Lattice parameter c, mean nearest-neighbour distance, minimum optical phonon frequency and maximum zone-centre phonon frequency without LO shift of 9 crystals of the NiAs type that contain tellurium, from PBEsol calculations in VASP.

| crystal | c (Å) | mean nearest-neighbour distance (Å) | min. optical phonon at Γ (cm⁻¹) | max. phonon at Γ, no LO shift (cm⁻¹) |
|---|---|---|---|---|
| LaTe | 8.0256 | 3.2264 | 96 | 152.1 |
| InTe | 7.5855 | 3.0977 | 66 | 146.9 |
| CaTe | 7.5616 | 3.1643 | 85 | 251.3 |
| ScTe | 6.9454 | 2.9104 | 120 | 228.8 |
| MgTe | 6.8122 | 2.9537 | 94 | 306.1 |
| CrTe | 5.9230 | 2.7612 | 126 | 226.4 |
| RhTe | 5.5925 | 2.7047 | 80 | 209.8 |
| CoTe | 5.2014 | 2.5763 | 106 | 243.9 |
| NiTe | 5.1851 | 2.6132 | 102 | 213.6 |

Where mean nearest-neighbour distance is larger, lattice parameter c is mostly larger as well. CaTe and InTe go against this. CaTe has the larger mean nearest-neighbour distance (3.1643 Å against 3.0977 Å) but a smaller lattice parameter c (7.5616 Å against 7.5855 Å). Of all entries, LaTe has the largest lattice parameter c and NiTe the smallest lattice parameter c, with 8.0256 Å and 5.1851 Å.